# Crystals of three elements: calculated minimum direct gap, transverse speed of sound and estimated Vickers hardness

This table collects the minimum direct gap, transverse speed of sound and estimated Vickers hardness of 9 crystals of three elements. Each value was calculated in the unnamed code with PBEsol.

```
crystal	structure	minimum direct gap (eV)	transverse speed of sound (km/s)	estimated Vickers hardness (GPa)
AlB2N3	Cmc2_1	4.294	7.810	32.1
B6PN5	Cm	1.918	9.327	44.5
Ga5AsP4	Cm	1.477	3.399	7.7
GaBP2	R3m	1.211	4.609	12.1
Al5As2P3	Imm2	1.196	3.837	6.5
AlIn4P5	R3m	0.892	2.800	5.2
Ga3AlAs4	P-4m2	0.737	2.939	6.4
Ga2InN3	Imm2	0.686	3.587	12.6
GaAlSb2	Pmn2_1	0.435	2.462	4.5
```

Among these crystals, AlB2N3 has the largest minimum direct gap, at 4.294 eV, and GaAlSb2 the smallest, at 0.435 eV. The table shows a tendency for the minimum direct gap to be larger in crystals whose transverse speed of sound is higher. One counterexample is Al5As2P3, whose transverse speed of sound of 3.837 km/s is higher than that of Ga5AsP4 (3.399 km/s). Its minimum direct gap of 1.196 eV is nevertheless smaller than the 1.477 eV found for Ga5AsP4. Averaged over the 3 crystals that contain boron, the minimum direct gap is 2.474 eV. For the remaining crystals the mean is 0.904 eV.